### Crystals of space group P3m1 compared by minimum direct gap, density and maximum zone-centre phonon frequency without LO shift

The minimum direct gap, density and maximum zone-centre phonon frequency without LO shift of 6 crystals of space group P3m1 were calculated with VASP 6.6.1 at the PBEsol level and are collected in the table.

\begin{tabular}{lrrr}
\hline
crystal & minimum direct gap (eV) & density (g/cm³) & max. phonon at Γ, no LO shift (cm⁻¹) \\
\hline
B3SbAs2 & 1.50 & 5.585 & 693.6 \\
MgZn8CdO10 & 0.25 & 5.557 & 612.5 \\
AgGaS2 & 1.08 & 5.471 & 367.1 \\
MgZn2BeTe4 & 1.64 & 5.047 & 458.8 \\
AlIn3AsP3 & 0.57 & 4.526 & 417.2 \\
CaZnCdSe3 & 0.93 & 4.487 & 251.2 \\
\hline
\end{tabular}

On the whole, the maximum zone-centre phonon frequency without LO shift is higher where the density is higher. Compare AgGaS2 and MgZn2BeTe4: 5.471 g/cm³ against 5.047 g/cm³ for the density, but 367.1 cm⁻¹ against 458.8 cm⁻¹ for the maximum zone-centre phonon frequency without LO shift, so the maximum zone-centre phonon frequency without LO shift of AgGaS2 is lower despite its higher density. B3SbAs2 has the highest density in the table (5.585 g/cm³), and CaZnCdSe3 the lowest density (4.487 g/cm³).